The table lists the mean nearest-neighbour distance, formation energy and net spin moment per atom of 7 crystals of space group P4/mmm, calculated with r2SCAN+rVV10 in the unnamed code. Unlike the other columns, the mean atomic mass comes from the formula alone.

| crystal | mean nearest-neighbour distance (Å) | mean atomic mass (u) | formation energy (eV/atom) | net moment per atom (μB) |
|---|---|---|---|---|
| Al2CoAg | 2.54 | 55.19 | -0.296 | 0.162 |
| TaCrC2 | 2.16 | 64.24 | -0.367 | 0.617 |
| Sr3MgFe2O6 | 2.14 | 41.24 | -2.427 | 0.621 |
| Sr3Fe2CuO6 | 2.12 | 44.51 | -2.184 | 0.638 |
| SrLaFe2O5 | 2.12 | 46.47 | -2.543 | 0.958 |
| SrYFe2O5 | 2.09 | 40.91 | -2.571 | 0.940 |
| SrTi3O6 | 2.07 | 32.72 | -3.078 | 0.197 |

Mean nearest-neighbour distance and formation energy tend to rise together, with a larger mean nearest-neighbour distance mostly paired with a higher formation energy. Compare Sr3MgFe2O6 with Sr3Fe2CuO6: mean nearest-neighbour distance 2.14 Å against 2.12 Å, formation energy -2.427 eV/atom against -2.184 eV/atom. The mean nearest-neighbour distance of Sr3MgFe2O6 is larger, and still its formation energy is lower. At 2.54 Å, the mean nearest-neighbour distance of Al2CoAg is the largest in the table. At 2.07 Å, that of SrTi3O6 is the smallest.